Crystals of space group F-43m, density of states near the Fermi level, density and mean nearest-neighbour distance from calculation

The table lists the calculated density of states near the Fermi level, density and mean nearest-neighbour distance of 7 crystals of space group F-43m, obtained with rSCAN in VASP. Mean atomic mass is fixed by the formula and needs no calculation.

```
crystal  mean atomic mass (u)  DOS within 0.2 eV of the Fermi level (states/eV per atom)  density (g/cm³)  mean nearest-neighbour distance (Å)
Li2GaRh                 46.63                                                      0.317            5.885                                 2.58
Li2GaPd                 47.51                                                      0.344            5.706                                 2.62
Li2GaPt                 69.67                                                      0.323            8.501                                 2.61
Mg2AlTl                 69.99                                                      0.408            5.191                                 3.08
Mg2GaTl                 80.68                                                      0.379            5.922                                 3.09
Mg2InTl                 91.95                                                      0.382            6.135                                 3.19
TiNiWMo                 96.59                                                      1.213           11.118                                 2.66
```

A higher mean atomic mass tends to go with a larger mean nearest-neighbour distance. The tendency does not hold for TiNiWMo and Mg2GaTl: the mean atomic mass of TiNiWMo is higher (96.59 u against 80.68 u), while its mean nearest-neighbour distance is smaller (2.66 Å against 3.09 Å). The mean nearest-neighbour distance increases steadily down the group: Mg2AlTl 3.08 Å, Mg2GaTl 3.09 Å, Mg2InTl 3.19 Å. Of the crystals listed, Mg2InTl has the largest mean nearest-neighbour distance (3.19 Å) and Li2GaRh the smallest mean nearest-neighbour distance (2.58 Å).